**Computed net spin moments per atom of crystals of two elements**

Here are net spin moments per atom for 12 crystals of two elements. The calculations used revPBE and were carried out in FLEUR MaX-R8.1. Before these calculations, all structures had been relaxed with PBEsol. The mean atomic mass is derived from the formula, not from the calculations.

| crystal | structure | mean atomic mass (u) | net moment per atom (μB) |
|---|---|---|---|
| YCo5 | P6/mmm | 64 | 1.16 |
| GdCl3 | P6_3/m | 66 | 1.75 |
| FeCo | CsCl type | 57 | 2.26 |
| TiF2 | fluorite | 29 | 0.67 |
| EuB6 | Pm-3m | 31 | 0.97 |
| HfFe2 | P6_3/mmc | 97 | 0.97 |
| NiAg | Cmmm | 83 | 0.13 |
| ErZn | CsCl type | 116 | 1.19 |
| TiCl2 | fluorite | 40 | 0.67 |
| NiAg | P4/mmm | 83 | 0.15 |
| CeZn5 | P6/mmm | 78 | 0.12 |
| FeCo | R-3m | 57 | 2.06 |

The net spin moment per atom ranges from 0.12 μB for CeZn5 to 2.26 μB for FeCo (CsCl type). The mean atomic masses and the net spin moments per atom in this table are not clearly related.